# Table of mean nearest-neighbour distance and shear modulus for crystals that contain phosphorus

The values below are calculated, not measured. They give the mean nearest-neighbour distance and shear modulus of 10 crystals that contain phosphorus, from PET-OMAD-S runs in UPET 0.3.1.

```
crystal    structure  mean nearest-neighbour distance (Å)  shear modulus (GPa)
K3Cu3P2         R-3m                               2.6505                12.22
Ga4Sb3P         Pmm2                               2.5060                29.53
In4AsP3        P-4m2                               2.5604                29.83
GaIn2AsP2      I-4m2                               2.4832                31.03
AlGa2InP4      P-4m2                               2.3876                38.15
Zn2GeSnP4        I-4                               2.3668                40.90
GaBSbP           R3m                               2.1308                53.71
Nb2As3P           Cm                               2.5737                72.80
B2SbP          P-4m2                               2.0601                91.17
B2PN           P-4m2                               1.7306               187.77
```

As a rule, the mean nearest-neighbour distance is smaller where the shear modulus is higher. The rule does not always hold. Among the departures from this tendency is Nb2As3P. Its shear modulus of 72.80 GPa exceeds the 31.03 GPa of GaIn2AsP2, whereas its mean nearest-neighbour distance (2.5737 Å) is larger than the 2.4832 Å found for GaIn2AsP2. Split the table in two. The 3 crystals that contain boron have a mean shear modulus of 110.88 GPa. The remaining ones average 36.35 GPa.